# Films with (10-10) faces that contain tellurium: surface energy, ionisation energy, electron affinity and band gap

Calculations with PBEsol in VASP 6.6.1 supplied the surface energy, ionisation energy, electron affinity and band gap for the 13 films with (10-10) faces that contain tellurium listed here.

```
crystal                crystal structure    film  surface energy (J/m²)  ionisation energy (eV)  electron affinity (eV)  band gap (eV)
MgTe(10-10)                     wurtzite  15.8 Å                    0.3                    5.88                     3.5          2.401
ZnBe3Cd2Te3Se3(10-10)               P31m   6.1 Å                    0.4                    5.65                     3.6          2.037
Mg3Zn2CdTe6(10-10)                  P31m  13.4 Å                    0.3                    5.58                     3.6          1.931
Cd3Hg3TeSe2S3(10-10)                P31m  19.3 Å                    0.2                    5.42                     5.0          0.402
MgZnCdTe3(10-10)                  P6_3mc   3.9 Å                    0.3                    5.39                     3.4          2.013
CdTe(10-10)                       P3_121   5.2 Å                    0.3                    5.35                     4.1          1.208
CrPtTe4(10-10)                     P-3m1   3.4 Å                    0.5                    4.88                     4.4          0.501
HgTe(10-10)                       P3_121  10.4 Å                    0.3                    4.86                     4.5          0.346
Pb3Te2Se(10-10)                    P-3m1   7.7 Å                    0.4                    4.70                     4.1          0.554
SbTe(10-10)                        P-3m1   5.0 Å                    0.4                    4.60                     4.3          0.260
NaLaTe2(10-10)                      R-3m   4.0 Å                    0.6                    4.46                     3.9          0.572
ZnTe(10-10)                       P6_3mc   5.0 Å                    0.6                    4.24                     4.0          0.207
Mg6Te5Se(10-10)                    P-3m1   7.1 Å                    0.7                    4.22                     3.3          0.931
```

Broadly speaking, band gap and electron affinity move in opposite directions in this table. One departure from the rule concerns CrPtTe4(10-10) and ZnTe(10-10). Although CrPtTe4(10-10) has the larger band gap (0.501 eV, compared with 0.207 eV), its electron affinity of 4.4 eV is larger than the 4.0 eV of ZnTe(10-10).